Survey of maximum gap near the Fermi level and maximum atomic spin moment across point defects in crystals that contain potassium

This section reports calculated maximum gap near the Fermi level and maximum atomic spin moment for 11 point defects in crystals that contain potassium. All values come from LAK calculations carried out in VASP. Prior to these calculations, all structures had been relaxed using r2SCAN.

| crystal | crystal structure | defect | max. gap near the Fermi level (eV) | max. spin moment of an atom (μB) |
|---|---|---|---|---|
| K2BrCl | R-3m | Se-doped, cell of 28 atoms | 2.702 | 0.526 |
| KMgF3 | cubic perovskite | 25% Cu | 4.642 | 0.811 |
| KTaO3 | cubic perovskite | Ta vacancy, cell of 39 atoms | 1.968 | 0.550 |
| K2CO3 | C2/c | 25% B | 3.850 | 0.302 |
| K3Ag3As2 | R-3m | Ge-doped, cell of 32 atoms | 0.938 | 0.229 |
| K3NbO8 | I-42m | 16.7% Ca | 2.815 | 0.428 |
| KAlSiO4 | P31c | 25% Ba | 4.235 | 0.081 |
| KSn2Cl5 | I4/mcm | 25% In | 1.713 | 0.421 |
| KReO4 | I4_1/a | Sr-doped, cell of 24 atoms | 3.836 | 0.360 |
| KNa2BN2 | I4/mmm | Pb-doped, cell of 30 atoms | 1.309 | 0.425 |
| K2NaAlF6 | Fm-3m | K vacancy, cell of 39 atoms | 8.045 | 0.041 |

In this table the maximum atomic spin moment and the maximum gap near the Fermi level vary without any obvious connection to one another. The maximum atomic spin moment ranges from 0.041 μB for the K vacancy in K2NaAlF6 up to 0.811 μB for KMgF3 with 25% Cu.